### Crystals of space group Pm-3m: formation energy, Poisson's ratio and Debye temperature

The formation energy, Poisson's ratio and Debye temperature below are computed values. We got them with PET-OMat-S in UPET, for 10 crystals of space group Pm-3m.

\begin{tabular}{lrrr}
\hline
crystal & formation energy (eV/atom) & Poisson's ratio & elastic Debye temperature (K) \\
\hline
V4CN3 & -0.895 & 0.280 & 815.39 \\
YB6 & -0.398 & 0.326 & 660.37 \\
HfTa3C4 & -0.748 & 0.237 & 533.52 \\
Ho3YN4 & -1.803 & 0.188 & 495.47 \\
Y4P3N & -1.477 & 0.225 & 435.74 \\
CdNi3N & -0.087 & 0.342 & 403.29 \\
Al4SbAs3 & -0.073 & 0.329 & 300.94 \\
Mg3PbSe4 & -0.955 & 0.249 & 295.86 \\
Sn3PbSe4 & -0.468 & 0.293 & 202.73 \\
CdSn3Te4 & -0.294 & 0.275 & 189.72 \\
\hline
\end{tabular}

For the formation energy, the two ends are Al4SbAs3 at -0.073 eV/atom and Ho3YN4 at -1.803 eV/atom. Put the Poisson's ratio next to the formation energy. Mostly, when one goes up, so does the other.

Here's an exception. The Poisson's ratio of Sn3PbSe4, 0.293, is higher than the 0.275 of CdSn3Te4. Even so, the formation energy of Sn3PbSe4 is lower: -0.468 eV/atom, where CdSn3Te4 has -0.294 eV/atom. Average the formation energy over the 3 crystals that contain yttrium. You get -1.226 eV/atom. Over the rest, -0.503 eV/atom.